Crystals that contain europium: calculated formation energy, mean nearest-neighbour distance and density

We compute the formation energy, mean nearest-neighbour distance and density of 6 crystals that contain europium with SevenNet-0, using SevenNet, and collect the results in the table below. Unlike the other columns, the mean atomic mass is not a calculated result. It follows from the formula alone.

| crystal | structure | formation energy (eV/atom) | mean atomic mass (u) | mean nearest-neighbour distance (Å) | density (g/cm³) |
|---|---|---|---|---|---|
| EuF2 | fluorite | -3.768 | 63.3 | 2.539 | 6.3 |
| KEuHfNbO6 | P4/nmm | -2.915 | 55.8 | 2.192 | 6.7 |
| SrEuO2 | P4/mmm | -2.767 | 67.9 | 2.573 | 6.6 |
| Eu2O3 | P-3m1 | -2.741 | 70.4 | 2.357 | 7.8 |
| Eu2SeO | R-3m | -2.278 | 99.7 | 2.743 | 7.4 |
| Eu3GaO | Pm-3m | -1.373 | 108.3 | 2.688 | 7.3 |

The largest mean nearest-neighbour distance belongs to Eu2SeO (2.743 Å) and the smallest mean nearest-neighbour distance to KEuHfNbO6 (2.192 Å). A higher mean atomic mass mostly goes with a larger mean nearest-neighbour distance in this set. One exception is Eu2O3: its mean atomic mass is higher than that of EuF2 (70.4 u against 63.3 u), yet its mean nearest-neighbour distance is smaller (2.357 Å against 2.539 Å).